# Calculated densities of states near the Fermi level of crystals that contain nitrogen

For 16 crystals that contain nitrogen, the table reports the densities of states near the Fermi level as calculated with LAK in VASP. A separate method, LDA, supplies the relaxed crystal structures used here. The calculations do not produce the mean atomic mass. The formula alone determines it.

| crystal | structure | DOS within 0.2 eV of the Fermi level (states/eV per atom) | mean atomic mass (u) |
|---|---|---|---|
| Mo4N3 | I4/mmm | 0.88 | 61 |
| RbScCuN2 | P-4m2 | 0.70 | 44 |
| W4N3 | I4/mmm | 0.66 | 111 |
| TiVCN | P4/mmm | 0.49 | 31 |
| TiMoCN | P4/mmm | 0.48 | 42 |
| HfVCN | R3m | 0.41 | 64 |
| ZrTiN2 | R-3m | 0.37 | 42 |
| HfTiTaN3 | P3m1 | 0.35 | 75 |
| Hf2Mo2C3N | R3m | 0.31 | 75 |
| HfNbCN | R3m | 0.31 | 74 |
| HfTaCN | R3m | 0.27 | 96 |
| Ga4Sb3N | Amm2 | 0.24 | 82 |
| ZrHfCN | R3m | 0.22 | 74 |
| Zr2Hf2C3N | R3m | 0.14 | 74 |
| GaB2SbN2 | P3m1 | 0.13 | 40 |
| TiAlCN | P4/mmm | 0.05 | 25 |

Knowing the mean atomic mass of a crystal here says little about its density of states near the Fermi level. The 3 crystals that contain molybdenum have a mean density of states near the Fermi level of 0.56 states/eV per atom, the others a mean of 0.33 states/eV per atom. The density of states near the Fermi level drops steadily along HfVCN 0.41 states/eV per atom, HfNbCN 0.31 states/eV per atom, HfTaCN 0.27 states/eV per atom, where a single element descends its group. Mo4N3 shows the highest density of states near the Fermi level in the table, at 0.88 states/eV per atom, while TiAlCN shows the lowest density of states near the Fermi level, at 0.05 states/eV per atom.